You'll find 8 films with (100) faces listed below together with their surface energy, mean nearest-neighbour distance and density of states near the Fermi level, each calculated with r2SCAN using the unnamed plane-wave code.

| crystal | crystal structure | film | surface energy (J/m²) | mean nearest-neighbour distance (Å) | DOS within 0.2 eV of the Fermi level (states/eV per atom) |
|---|---|---|---|---|---|
| Ti2N(100) | I4_1/amd | 4.1 Å | 1.953 | 2.0577 | 0.492 |
| Sr2AlO4(100) | I4/mmm | 9.4 Å | 1.115 | 2.0734 | 0.909 |
| Hf4N3(100) | I4/mmm | 9.0 Å | 1.710 | 2.1998 | 0.547 |
| Cu3SbSe4(100) | I-42m | 8.4 Å | 0.606 | 2.3875 | 0.620 |
| TiTa2Si2(100) | P4/mbm | 6.6 Å | 3.021 | 2.5164 | 0.960 |
| WMoSi4(100) | Cmmm | 11.4 Å | 2.380 | 2.5415 | 0.362 |
| TiAl3(100) | I4/mmm | 9.7 Å | 1.837 | 2.7329 | 0.437 |
| KHg2(100) | Imma | 7.6 Å | 0.303 | 3.2467 | 0.433 |

TiTa2Si2(100) has the highest surface energy in the table, at 3.021 J/m², and KHg2(100) the lowest, at 0.303 J/m². The surface energy and the mean nearest-neighbour distance seem to vary quite independently of each other in these crystals.